# Sheets that contain germanium and their electron affinity, band gap and ionisation energy

The table lists the electron affinity, band gap and ionisation energy of 12 sheets that contain germanium, as calculated with HSE06 in VASP. The structures used had been relaxed beforehand with PBE.

```
crystal      electron affinity (eV)  band gap (eV)  ionisation energy (eV)
GaGeBiSe4                     4.633            1.1                   5.689
GeBiSbSe4                     4.676            1.2                   5.898
Sc2Ge2S5                      4.828            1.5                   6.331
GeSe2                         4.100            1.5                   5.641
Ge4Se3S                       3.098            1.8                   4.863
Ge4SeS3                       3.054            2.1                   5.136
Zn3GeTeSe2S                   3.425            2.1                   5.507
GeSn2S6                       5.177            2.1                   7.270
GeP                           3.743            2.3                   6.083
GeSnI4                        3.792            2.5                   6.314
GeC                           2.456            2.8                   5.299
GeSiC2                        2.306            3.1                   5.401
```

Crystals with a higher ionisation energy tend to have a larger electron affinity as well. An exception is formed by GeSiC2 and Ge4Se3S: GeSiC2 has the higher ionisation energy (5.401 eV against 4.863 eV), yet its electron affinity is smaller (2.306 eV against 3.098 eV).